### Band gaps for a set of crystals of space group Pca2_1

Below are 13 crystals of space group Pca2_1. Their band gaps were calculated using r2SCAN as implemented in GPAW 26.7.0. The mean atomic mass follows from the formula alone and needs no calculation.

```
crystal  band gap (eV)  mean atomic mass (u)
HfSe2              1.1                 112.1
PdPtTe4            0.0                 135.3
ZrO2               4.4                  41.1
PdPtS4             0.0                  71.6
CdHgS2             0.7                  94.3
HfO2               4.9                  70.2
PdPtSe4            0.0                 102.9
WMoC               0.0                  97.3
ZrS2               1.3                  51.8
CoAsS              1.1                  55.3
AlBN2              5.3                  16.5
ZrSe2              0.9                  83.1
BeSiN2             5.3                  16.3
```

On the whole, the band gap is smaller where the mean atomic mass is higher. Compare HfSe2 and PdPtS4: 112.1 u against 71.6 u for the mean atomic mass, but 1.1 eV against 0.0 eV for the band gap, so the band gap of HfSe2 is larger despite its higher mean atomic mass. For PdPtS4 and HfO2 the mean atomic mass is almost equal (71.6 u, 70.2 u), whereas the band gap is 0.0 eV for one and 4.9 eV for the other. Splitting the table, the 3 crystals that contain palladium give a mean band gap of 0.0 eV, the remainder 2.5 eV.